We consider here 13 films that contain gallium, whose ionisation energy, minimum direct gap and electron affinity were computed with PBEsol in SIESTA 5.4.2 and are listed in the table that follows. Structural relaxation had been carried out in advance with PBE.

```
crystal           crystal structure    film  ionisation energy (eV)  minimum direct gap (eV)  electron affinity (eV)
MgScGaO4(11-20)                 R3m   8.3 Å                     5.7                     3.10                    2.64
Ga2S3(010)                       Cc   9.8 Å                     6.1                     1.83                    4.28
GaInP2(11-20)                   R3m   8.1 Å                     5.3                     1.60                    3.91
AlGa5P6(010)                     Cm  11.7 Å                     5.3                     1.62                    4.18
Ga3InAs4(010)                    Cm   4.1 Å                     5.4                     1.86                    3.56
Al2GaIn2Sb5(100)               Imm2   4.5 Å                     4.9                     1.33                    3.63
ScGaN2(11-20)                  P3m1   5.1 Å                     4.2                     1.59                    2.69
GaInSbAs(11-20)                P3m1   4.4 Å                     5.2                     1.61                    3.55
Ga2PN(11-20)                   P3m1   5.3 Å                     5.4                     1.17                    4.40
Ga5SbAs4(11-20)                 R3m   6.2 Å                     4.9                     0.46                    4.59
NbGaC2(10-10)                P6_3mc  14.9 Å                     3.4                     0.38                    3.13
GaInAsP(11-20)                  R3m   8.3 Å                     5.1                     1.32                    3.78
GaInO3(0001)                    R-3   9.5 Å                     6.3                     1.72                    4.63
```

The ionisation energy ranges from 3.4 eV for NbGaC2(10-10) to 6.3 eV for GaInO3(0001). In most cases, the crystal with the higher ionisation energy of a given pair is also the one with the larger minimum direct gap. Compare Ga2PN(11-20) with GaInSbAs(11-20): the ionisation energy is higher for Ga2PN(11-20) (5.4 eV, against 5.2 eV), whereas the minimum direct gap is smaller (1.17 eV, against 1.61 eV). A similar departure is seen for GaInAsP(11-20) relative to ScGaN2(11-20): with an ionisation energy of 5.1 eV against 4.2 eV, GaInAsP(11-20) has the higher value, and yet its minimum direct gap is smaller, 1.32 eV compared with 1.59 eV for ScGaN2(11-20).